For 15 films that contain arsenic, the surface energy and mean nearest-neighbour distance were calculated with PET-MAD-S 1.6 using UPET, and the results are given in the table.

| crystal | crystal structure | film | surface energy (J/m²) | mean nearest-neighbour distance (Å) |
|---|---|---|---|---|
| InAs(110) | zinc blende | 6.4 Å | 0.62 | 2.6306 |
| Al4SbAsP2(11-20) | R3m | 4.1 Å | 0.62 | 2.3653 |
| CaLiGaAs2(11-20) | P3m1 | 6.2 Å | 0.71 | 2.5384 |
| Ga2AsP(11-20) | R3m | 5.9 Å | 0.80 | 2.3641 |
| AlGa3InAs5(010) | Imm2 | 6.1 Å | 0.72 | 2.4717 |
| AlAs(001) | rock salt | 10.5 Å | 0.45 | 2.5633 |
| In2AsN(11-20) | P3m1 | 5.8 Å | 0.50 | 2.2333 |
| Ta2AsP(11-20) | P-6m2 | 10.0 Å | 2.34 | 2.5093 |
| AlIn2As2P(010) | Cm | 4.1 Å | 0.58 | 2.4168 |
| CuAsS(001) | Pnma | 8.0 Å | 1.11 | 2.2037 |
| AlIn3As4(010) | Cm | 8.4 Å | 0.61 | 2.5323 |
| PtSbAs(001) | P2_13 | 9.3 Å | 1.00 | 2.5213 |
| Ga2AsN(11-20) | P3m1 | 3.6 Å | 0.11 | 1.9814 |
| Al2GaAs3(010) | Imm2 | 12.2 Å | 0.87 | 2.4420 |
| PtAs(11-20) | NiAs type | 7.8 Å | 0.71 | 2.4950 |

Values of the mean nearest-neighbour distance range from 1.9814 Å for Ga2AsN(11-20) to 2.6306 Å for InAs(110). No clear relation between mean nearest-neighbour distance and surface energy is apparent in this table.